This report covers 10 point defects in crystals that contain silicon. Their change in volume per atom and distance to the site's neighbours were obtained from SevenNet-0 calculations carried out in SevenNet and are given in the following table.

```json
[
  {"crystal": "Ti3TaSi8", "crystal structure": "Amm2", "defect": "6.25% Sb", "change in volume (%)": 2.405, "mean distance to neighbours (Å)": 2.7492},
  {"crystal": "W3MoSi8", "crystal structure": "Cmmm", "defect": "Ta-doped, cell of 36 atoms", "change in volume (%)": 0.635, "mean distance to neighbours (Å)": 2.6565},
  {"crystal": "Mn4Si3Ge", "crystal structure": "R3", "defect": "16.7% As", "change in volume (%)": 1.052, "mean distance to neighbours (Å)": 2.6548},
  {"crystal": "SiGe5Sn2", "crystal structure": "P3m1", "defect": "20% P", "change in volume (%)": -2.002, "mean distance to neighbours (Å)": 2.5618},
  {"crystal": "Si", "crystal structure": "diamond", "defect": "6.25% Al", "change in volume (%)": 1.890, "mean distance to neighbours (Å)": 2.4498},
  {"crystal": "CoNi3Si8", "crystal structure": "Pm-3m", "defect": "Fe-doped, cell of 48 atoms", "change in volume (%)": -0.279, "mean distance to neighbours (Å)": 2.3200},
  {"crystal": "TiSi3O8", "crystal structure": "Immm", "defect": "F-doped, cell of 36 atoms", "change in volume (%)": 0.533, "mean distance to neighbours (Å)": 1.9976},
  {"crystal": "In2Si2O7", "crystal structure": "C2/m", "defect": "C-doped, cell of 44 atoms", "change in volume (%)": 1.095, "mean distance to neighbours (Å)": 1.9008},
  {"crystal": "Si7Ge2SnC6", "crystal structure": "Pm", "defect": "7.14% Fe", "change in volume (%)": -1.818, "mean distance to neighbours (Å)": 1.8336},
  {"crystal": "SiO2", "crystal structure": "C2", "defect": "25% Al", "change in volume (%)": 7.417, "mean distance to neighbours (Å)": 1.7580}
]
```

- The data do not show any evident connection between the distance to the site's neighbours and the change in volume per atom.
- Taking separately the 3 crystals that contain germanium, one obtains a mean change in volume per atom of -0.923 %. The other crystals give a mean of 1.957 %.
- The largest change in volume per atom in the table belongs to SiO2 with 25% Al (7.417 %), the smallest to SiGe5Sn2 with 20% P (-2.002 %).